### Results for crystals of space group P6_222 that contain silicon: density, band gap and lattice parameter a

Calculations with r2SCAN in VASP gave the density, band gap and lattice parameter a of the 8 crystals of space group P6_222 that contain silicon listed here.

| crystal | density (g/cm³) | band gap (eV) | a (Å) |
|---|---|---|---|
| TaSi2 | 9.1 | 0.000 | 4.7832 |
| NbSi2 | 5.7 | 0.000 | 4.7936 |
| WSi2 | 10.0 | 0.151 | 4.5746 |
| MoSi2 | 6.3 | 0.151 | 4.5868 |
| CrSi2 | 5.2 | 0.575 | 4.3663 |
| SiSe2 | 3.2 | 1.271 | 6.7148 |
| SiS2 | 1.9 | 2.373 | 6.2860 |
| SiO2 | 2.4 | 6.285 | 5.0621 |

Crystals with a higher density mostly had a smaller lattice parameter a. One exception was TaSi2: its density was higher than that of CrSi2 (9.1 g/cm³ against 5.2 g/cm³), yet its lattice parameter a was larger (4.7832 Å against 4.3663 Å). For CrSi2 4.3663 Å, MoSi2 4.5868 Å, WSi2 4.5746 Å, in which one element moved down its group, the lattice parameter a did not follow a single direction. Of all entries, the lattice parameter a of SiSe2 was largest (6.7148 Å), and that of CrSi2 was smallest (4.3663 Å).